The table lists 13 crystals that contain carbon. For each, it gives the minimum optical phonon frequency and longitudinal speed of sound. The values were calculated with PET-OMat-S in UPET 0.3.1.

```
crystal           min. optical phonon at Γ (cm⁻¹)  longitudinal speed of sound (km/s)
TaGeC2 (P3m1)                                  40                                 5.6
TiGeC2 (P6_3mc)                                80                                 7.3
Hf2Ti2C3N (R-3m)                               87                                 7.1
Ta4NbCrC4 (C2/m)                               92                                 5.9
Ti4CN2 (I4/mmm)                               226                                 8.9
TiVCN (P3m1)                                  240                                 9.5
Ta2CrCN2 (P-6m2)                              112                                 6.4
Ti2NbMoC4 (R3m)                                82                                 8.8
ScIn3C3 (P-6m2)                                45                                 4.5
HfTi2C2N (I4mm)                               177                                 7.7
WMoC (R3m)                                    122                                 5.7
Si3C5 (P-43m)                                 376                                12.5
TiNbAsC (R3m)                                 162                                 6.5
```

The highest minimum optical phonon frequency belonged to Si3C5. It came to 376 cm⁻¹. The lowest belonged to TaGeC2, at 40 cm⁻¹. Minimum optical phonon frequency and longitudinal speed of sound tended to rise together. A higher minimum optical phonon frequency usually came with a higher longitudinal speed of sound. The tendency failed for WMoC and TiGeC2. WMoC had a higher minimum optical phonon frequency (122 cm⁻¹ against 80 cm⁻¹). But its longitudinal speed of sound of 5.7 km/s was lower than the 7.3 km/s of TiGeC2. TiNbAsC was another exception. Its minimum optical phonon frequency was higher than that of Ti2NbMoC4 (162 cm⁻¹ against 82 cm⁻¹). Yet its longitudinal speed of sound was lower than that of Ti2NbMoC4 (6.5 km/s against 8.8 km/s).